I ran EAM calculations in LAMMPS 22 Jul 2025 on 20 films with (100) faces that contain copper, and the table below collects their mean nearest-neighbour distance and surface energy.

```
crystal        crystal structure    film  mean nearest-neighbour distance (Å)  surface energy (J/m²)
Cu3Pt(100)                  P2/m   8.4 Å                                2.441                   2.30
CoCu4(100)                  C2/m   3.7 Å                                2.467                   1.81
CoNiCu(100)                 Imm2   6.2 Å                                2.477                   2.01
Ni2Cu3(100)                 C2/m   7.2 Å                                2.480                   2.81
Ni2Cu(100)                I4/mmm   4.9 Å                                2.482                   3.02
Co3NiCu2(100)               C2/m   6.2 Å                                2.483                   1.75
Ni2Cu5(100)                 C2/m   7.9 Å                                2.483                   2.55
CoCu(100)                   C2/m  16.5 Å                                2.502                   1.69
NiCu2(100)                  C2/m  11.4 Å                                2.506                   2.59
Cu2Pt(100)                I4/mmm   6.9 Å                                2.514                   2.36
NiCu5(100)                  C2/m   6.1 Å                                2.520                   1.46
Co2Cu4Ag(100)               C2/m   5.3 Å                                2.534                   1.83
NiCu2Ag(100)               I-4m2   3.7 Å                                2.538                   1.35
Al4Cu3(100)                 C2/m  13.0 Å                                2.552                   1.22
CuAu(100)                   Pmmn   8.4 Å                                2.565                   1.64
CuAu2Pt3(100)               C2/m   4.3 Å                                2.589                   1.92
Al4CuPt(100)                I422  12.2 Å                                2.597                   1.25
Al2Cu(100)                  C2/m  15.9 Å                                2.621                   1.38
TiAl2Cu(100)                Imm2   4.1 Å                                2.690                   1.42
TiCu(100)                   Pnma  10.4 Å                                2.703                   1.63
```

As a rule, the mean nearest-neighbour distance is smaller where the surface energy is higher, with some exceptions. I note an exception in NiCu2(100) and CoCu4(100). The surface energy is 2.59 J/m² for NiCu2(100) and 1.81 J/m² for CoCu4(100), and the mean nearest-neighbour distance is 2.506 Å and 2.467 Å, so the mean nearest-neighbour distance of NiCu2(100) is larger. The largest mean nearest-neighbour distance in the table belongs to TiCu(100), at 2.703 Å, and the smallest to Cu3Pt(100), at 2.441 Å.